### Molybdenum-doped crystals: distance to the site's neighbours, gap between filled and empty levels, maximum atomic spin moment and substitution energy

Calculated distance to the site's neighbours, gap between filled and empty levels, maximum atomic spin moment and substitution energy for 10 molybdenum-doped crystals. Method: r2SCAN+rVV10. Code: unnamed code.

```
crystal  crystal structure                      defect  mean distance to neighbours (Å)  gap between filled and empty levels (eV)  max. spin moment of an atom (μB)  substitution energy (eV)
TiO2                rutile  Mo-doped, cell of 48 atoms                             2.00                                      0.28                              1.06                       4.2
SiC                 P6_3mc  Mo-doped, cell of 48 atoms                             2.03                                      0.47                              1.11                       4.1
LaAlO3                R-3c  Mo-doped, cell of 40 atoms                             2.05                                      1.91                              1.71                       5.0
Cu2O                 Pn-3m  Mo-doped, cell of 48 atoms                             2.09                                      0.29                              2.33                       1.8
Bi2SeO2             I4/mmm  Mo-doped, cell of 25 atoms                             2.13                                      0.13                              1.72                       0.8
In2O3                 R-3c  Mo-doped, cell of 40 atoms                             2.13                                      0.00                              1.65                       0.8
InCuSe2              I-42d  Mo-doped, cell of 32 atoms                             2.46                                      0.00                              0.82                       2.4
SnS2                P6_3mc  Mo-doped, cell of 24 atoms                             2.47                                      0.07                              1.36                       0.2
ZrS2             CdI2 type  Mo-doped, cell of 27 atoms                             2.48                                      0.00                              1.48                       4.0
InSe              P6_3/mmc  Mo-doped, cell of 32 atoms                             2.73                                      0.00                              1.73                       5.3
```

Where the gap between filled and empty levels is larger, the distance to the site's neighbours is mostly smaller. Mo-doped SnS2 is an exception with respect to Mo-doped In2O3. Its gap between filled and empty levels is larger (0.07 eV against 0.00 eV), but its distance to the site's neighbours is larger (2.47 Å against 2.13 Å). A further exception is Mo-doped LaAlO3 versus Mo-doped TiO2. Mo-doped LaAlO3 has gap between filled and empty levels 1.91 eV and distance to the site's neighbours 2.05 Å. Mo-doped TiO2 has gap between filled and empty levels 0.28 eV and distance to the site's neighbours 2.00 Å. The larger gap between filled and empty levels goes with the larger distance to the site's neighbours here too. The defect energies use the pure elements as the source and sink of atoms. All defects are neutral.